Below are 9 crystals of two elements. Their mean nearest-neighbour distances were computed at the EAM level with LAMMPS. The calculations do not produce the mean atomic mass. That value is fixed by the composition of each crystal.

```
crystal             mean nearest-neighbour distance (Å)  mean atomic mass (u)
MgAl (Imma)                                       3.002                    26
MgTi3 (Cu3Au type)                                2.997                    42
ZrTi (P-6m2)                                      2.989                    70
AlAg3 (I4/mmm)                                    2.878                    88
TaMo2 (CdI2 type)                                 2.758                   124
CuPd (P-3m1)                                      2.631                    85
Al4Ni (C2/m)                                      2.573                    33
Fe2Ni3 (Immm)                                     2.496                    58
FeNi3 (Fm-3m)                                     2.411                    58
```

Sorting by the mean atomic mass does not put the mean nearest-neighbour distance in any clear order. The two quantities appear unrelated here. For MgAl the mean nearest-neighbour distance is 3.002 Å, the largest value in the table. For FeNi3 it is 2.411 Å, the smallest value.